None of the values below were measured. The mean nearest-neighbour distance, band gap and density of these 13 crystals of space group P2_1/c were calculated with r2SCAN+D3(BJ)-ATM in the unnamed code. Unlike the other columns, the mean atomic mass needs no calculation, since the formula alone fixes it.

| crystal | mean nearest-neighbour distance (Å) | band gap (eV) | density (g/cm³) | mean atomic mass (u) |
|---|---|---|---|---|
| RuPSe | 2.385 | 0.34 | 7.184 | 70 |
| HfO2 | 2.072 | 4.60 | 10.157 | 70 |
| HfTiO4 | 1.971 | 2.56 | 7.051 | 48 |
| ZrO2 | 2.086 | 4.16 | 5.817 | 41 |
| VO2 | 1.905 | 0.00 | 5.055 | 28 |
| ZnH10C10I4N2 | 1.375 | 1.38 | 2.822 | 27 |
| C5Cl4 | 1.536 | 2.33 | 2.040 | 22 |
| H2SeC4N | 1.282 | 2.97 | 2.388 | 18 |
| ZnH10C10N2Cl4 | 1.311 | 2.46 | 1.827 | 14 |
| ZnH10C10N2F4 | 1.227 | 2.92 | 1.944 | 11 |
| HC2 | 1.195 | 2.56 | 1.446 | 8 |
| H4C5 | 1.120 | 3.22 | 1.271 | 7 |
| H3CF | 1.151 | 7.73 | 1.264 | 7 |

Where the mean atomic mass is higher, the density is mostly higher too. The tendency has exceptions, among them C5Cl4 and H2SeC4N. Although the mean atomic mass of C5Cl4 is higher, at 22 u against 18 u, its density is lower: 2.040 g/cm³ against 2.388 g/cm³.

Heavier atoms would normally mean higher density, but C5Cl4 is less dense than H2SeC4N because its atoms take up more room, 18.3 Å³ each against 12.4 Å³. Looking at density alone, HfO2 leads with 10.157 g/cm³, and H3CF trails with 1.264 g/cm³.